Below are the maximum zone-centre phonon frequency without LO shift and density of states at the Fermi level of 9 crystals that contain silicon, all calculated in the unnamed plane-wave code at the PBE level.

| crystal | max. phonon at Γ, no LO shift (cm⁻¹) | DOS at the Fermi level (states/eV per atom) |
|---|---|---|
| NbSiC2 (P6_3mc) | 688.5 | 0.448 |
| NbSiC2 (P-4m2) | 682.7 | 0.661 |
| Si3C (P-4m2) | 612.8 | 0.113 |
| NiSi (Pnma) | 396.5 | 0.286 |
| CaZrSi2 (Amm2) | 375.2 | 0.469 |
| Ni2SiGe (P2_1/m) | 372.4 | 0.269 |
| WSiGe (I4mm) | 357.5 | 0.140 |
| NiPtSiGe (Pmc2_1) | 341.1 | 0.268 |
| RuSi2 (fluorite) | 247.3 | 0.896 |

Here density of states at the Fermi level and maximum zone-centre phonon frequency without LO shift vary without a clear connection. The density of states at the Fermi level ranges from 0.113 states/eV per atom for Si3C to 0.896 states/eV per atom for RuSi2.